Below, 10 crystals of space group P1 are compared by their transverse speed of sound, shear modulus and formation energy, each calculated with SevenNet-l3i5 as implemented in SevenNet.

| crystal | transverse speed of sound (km/s) | shear modulus (GPa) | formation energy (eV/atom) |
|---|---|---|---|
| SiGeSnO6 | 2.3 | 20 | -1.9009 |
| ZnCu2GeTe2Se2 | 1.9 | 19 | -0.2783 |
| Na4Mg2SeS3 | 2.4 | 12 | -1.1232 |
| AlAgTeS | 1.8 | 15 | -0.5334 |
| Al3Ga3PN5 | 4.0 | 71 | -0.7254 |
| Mg4SiGe2SnO12 | 3.4 | 49 | -2.0816 |
| Mg4Zr2SiGeN8 | 3.8 | 56 | -0.9898 |
| ScGaSiGeO7 | 3.6 | 55 | -2.4077 |
| ZnCu2GeTe3Se | 1.8 | 19 | -0.2374 |
| CsAlSiO4 | 2.9 | 29 | -2.7453 |

The transverse speed of sound and the shear modulus tend to rise together, with a higher transverse speed of sound generally accompanied by a higher shear modulus. Not every crystal follows this pattern. Compare Na4Mg2SeS3 and ZnCu2GeTe3Se, whose transverse speed of sound values are 2.4 km/s and 1.8 km/s, respectively. Although the transverse speed of sound of Na4Mg2SeS3 is higher, its shear modulus (12 GPa) is lower than that of ZnCu2GeTe3Se (19 GPa). Of all entries, Al3Ga3PN5 shows the highest shear modulus, 71 GPa, and Na4Mg2SeS3 the lowest, 12 GPa.